# Crystals of space group Immm: product of resistivity and mean free path and Young's modulus

The table below lists the product of resistivity and mean free path and Young's modulus of 17 crystals of space group Immm, calculated with PBEsol in VASP.

| crystal | resistivity × mean free path (×10⁻¹⁶ Ω m²) | Young's modulus (GPa) |
|---|---|---|
| HfTaB4 | 9.2 | 562.40 |
| TiTa2C3 | 8.7 | 551.42 |
| ZrTa2C3 | 9.1 | 528.17 |
| NiW2B2 | 17.1 | 520.97 |
| Ti2VC3 | 11.3 | 504.54 |
| HfTi2N3 | 7.1 | 449.69 |
| ZrTi2C3 | 27.8 | 419.93 |
| PdW2B2 | 16.7 | 371.12 |
| VPt2 | 8.3 | 345.14 |
| Nb2NiSi2 | 26.7 | 332.55 |
| VMo3 | 7.4 | 299.06 |
| NbMo3 | 7.4 | 292.59 |
| NbPd2 | 8.2 | 234.31 |
| Zr2AlSi2 | 15.9 | 212.04 |
| Cu2Ru | 5.8 | 176.71 |
| Sc2AlSi2 | 14.4 | 173.89 |
| Cu2Pt | 9.0 | 167.24 |

The product of resistivity and mean free path ranges from 5.8 ×10⁻¹⁶ Ω m² for Cu2Ru to 27.8 ×10⁻¹⁶ Ω m² for ZrTi2C3. No consistent pattern links the product of resistivity and mean free path to the Young's modulus among these crystals.